# Crystals of space group Amm2 compared by band gap and mean nearest-neighbour distance

This table holds band gap and mean nearest-neighbour distance for 6 crystals of space group Amm2. The values come from rSCAN calculations run in GPAW 26.7.0. The mean atomic mass is not a result of the calculations. It follows directly from the formula.

```
crystal    band gap (eV)  mean nearest-neighbour distance (Å)  mean atomic mass (u)
Al4AsP3            1.666                                2.380                  34.5
Ti5NiSi2B          0.000                                2.391                  40.6
AlGa3P4            1.890                                2.368                  45.0
Al4As3P            1.641                                2.417                  45.5
Ga4As3P            1.176                                2.418                  66.8
In4As3P            0.264                                2.599                  89.4
```

Crystals with a higher mean atomic mass mostly have a larger mean nearest-neighbour distance as well. The tendency does not hold for AlGa3P4 and Al4AsP3. The mean atomic mass of AlGa3P4 is higher, at 45.0 u against 34.5 u, but its mean nearest-neighbour distance is smaller: 2.368 Å against 2.380 Å. The mean nearest-neighbour distance grows steadily along Al4As3P 2.417 Å, Ga4As3P 2.418 Å, In4As3P 2.599 Å, where a single element is replaced by the next one down its group.